Listed below are 10 films with (11-20) faces together with their minimum direct gap, electron affinity and ionisation energy. All values were calculated with WC using GPAW 26.7.0. The crystal structures had been relaxed with r2SCAN before these calculations.

```
crystal,crystal structure,film,minimum direct gap (eV),electron affinity (eV),ionisation energy (eV)
ZnHgSeS(11-20),P3m1,8.1 Å,1.40,4.5,5.86
MgBeHgS3(11-20),P3m1,7.7 Å,1.91,3.9,5.86
B3AsP2(11-20),P3m1,8.1 Å,0.77,4.9,5.37
AlBN2(11-20),P3m1,5.7 Å,2.46,2.7,5.13
B3SbAs2(11-20),P3m1,7.0 Å,0.68,4.5,4.95
Ga2AsN(11-20),R3m,7.2 Å,0.66,4.3,4.91
InSb(11-20),wurtzite,6.9 Å,1.12,4.1,4.86
Si3GeSn2(11-20),P3m1,"6.1 Å, H-capped",1.39,3.3,4.67
CaZn2P2(11-20),P-3m1,4.0 Å,1.72,2.9,4.58
CaBe2As2(11-20),P-3m1,7.7 Å,1.87,2.6,4.12
```

For AlBN2(11-20), a minimum direct gap of 2.46 eV is calculated, which is the largest in the table. The smallest minimum direct gap is that of Ga2AsN(11-20), 0.66 eV. When the crystals are compared by minimum direct gap, those with the larger values are mostly found to have a smaller electron affinity. This does not hold for every pair. ZnHgSeS(11-20) has a larger minimum direct gap than InSb(11-20) (1.40 eV against 1.12 eV), but a larger electron affinity (4.5 eV against 4.1 eV). Among the listed crystals, 4 contain arsenic. Their mean minimum direct gap is 1.00 eV, against 1.67 eV for the others.